### Sheets that contain tin: calculated mean nearest-neighbour distance and band gap

Gathered in the table are 19 sheets that contain tin, together with their mean nearest-neighbour distance and band gap as calculated with SIESTA using WC.

```
crystal     mean nearest-neighbour distance (Å)  band gap (eV)
PtSnSe4                                   2.569          0.816
ZrTiSnS6                                  2.469          0.659
GeSnTe4                                   2.869          0.000
PtSnTe4                                   2.756          0.000
Sn2SeS                                    2.665          1.027
ZrHfSn2S8                                 2.540          1.204
ZrHfSn2Se8                                2.676          0.603
SnSeS                                     2.695          0.912
Sn2Se3S                                   2.671          0.784
ZrSn3S8                                   2.581          0.580
ZrHfSn2Te8                                2.896          0.000
ZrSnSe4                                   2.708          0.000
NbSnS4                                    2.506          0.000
HfSnSe4                                   2.691          0.000
GeSnSe4                                   2.628          0.250
HfSn3S8                                   2.575          0.622
PtSnS4                                    2.431          1.200
ZrSnTe4                                   2.908          0.000
SnO                                       2.255          2.965
```

Taken together, the entries show the mean nearest-neighbour distance falling as the band gap grows in most cases, so that a larger band gap mostly goes with a smaller mean nearest-neighbour distance. One departure from the trend concerns SnSeS and NbSnS4. Although the band gap of SnSeS is larger, at 0.912 eV compared with 0.000 eV, its mean nearest-neighbour distance is larger, 2.695 Å against 2.506 Å. A mean band gap of 0.000 eV is found for the 4 crystals that contain tellurium, whereas the others reach an average of 0.775 eV.